Listed here are 9 crystals of space group Im-3m together with their maximum atomic spin moment, volume per atom and formation energy, each obtained from a PBE calculation in VASP.

```
crystal	max. spin moment of an atom (μB)	volume per atom (Å³)	formation energy (eV/atom)
Y3Ga2Ni6	0.0	15.97	-0.55
Hf4Ni7Ge6	0.0	14.57	-0.58
Mg4Ni6RhP6	0.0	13.12	-0.60
Y3Al2Co6	0.9	15.98	-0.33
Y6V4Rh13	0.9	17.89	-0.55
Lu4Ga6In6Fe	1.5	20.95	-0.33
V4Ir7Ge6	1.8	15.33	-0.25
Y4FePb12	2.4	28.78	-0.14
Mn3Ni5	3.5	11.96	-0.04
```

Whatever the formation energy, the volume per atom varies without any evident dependence on it in this set. The largest volume per atom in the set belongs to Y4FePb12 (28.78 Å³), and the smallest belongs to Mn3Ni5 (11.96 Å³).